Surface energy and mean nearest-neighbour distance of films with (100) faces, calculated values

This brief covers 11 films with (100) faces. Their surface energy and mean nearest-neighbour distance, as listed in the table, were calculated with PBEsol in the unnamed code.

```
crystal         crystal structure    film  surface energy (J/m²)  mean nearest-neighbour distance (Å)
PbSe2(100)                 I4/mcm   9.6 Å                   0.38                                2.612
SrCu2SiS4(100)              I-42m  15.3 Å                   0.42                                2.270
SnSiO4(100)                   I-4  10.5 Å                   0.62                                1.694
LaBiTeO2(100)                I4mm   4.0 Å                   0.63                                2.343
CaSb2(100)                   Cmcm   4.6 Å                   0.66                                2.959
BaScIO2(100)                 Cmcm   6.0 Å                   0.87                                2.346
BaY2NiO5(100)                Immm   3.7 Å                   1.05                                2.149
Sr2GaSbO6(100)               I4/m   8.3 Å                   1.23                                2.019
ScHfTaO6(100)              P4_2nm   7.2 Å                   1.26                                1.950
TiAl2(100)                   Cmmm   3.9 Å                   1.91                                2.753
YSc2In2N5(100)               C2/m  18.7 Å                   2.28                                2.218
```

In terms of surface energy, YSc2In2N5(100) (2.28 J/m²) and PbSe2(100) (0.38 J/m²) mark the two ends of the range. No clear relation between surface energy and mean nearest-neighbour distance is evident in this table. Separating the table into the 3 crystals that contain scandium and the rest gives mean values of surface energy of 1.47 J/m² and 0.86 J/m², respectively.